### Computed band gaps of crystals with the wurtzite structure

For 9 crystals with the wurtzite structure, the band gaps were calculated with B3LYP using VASP 6.6.1, and the results are collected in the table. The crystal structures had been relaxed beforehand with PBEsol. No calculation was needed for the mean atomic mass, which followed from the formula.

| crystal | mean atomic mass (u) | band gap (eV) |
|---|---|---|
| ZnTe | 96 | 2.582 |
| GaAs | 72 | 1.660 |
| SnC | 65 | 2.257 |
| CdO | 64 | 1.461 |
| BAs | 43 | 2.480 |
| GaN | 42 | 3.630 |
| BP | 21 | 2.480 |
| AlN | 20 | 6.145 |
| BN | 12 | 7.261 |

The mean atomic mass and the band gap mostly ran in opposite directions: crystals with a higher mean atomic mass generally showed a smaller band gap. Comparing ZnTe with CdO went against the tendency: the mean atomic mass of ZnTe was higher (96 u against 64 u), yet its band gap was larger (2.582 eV against 1.461 eV).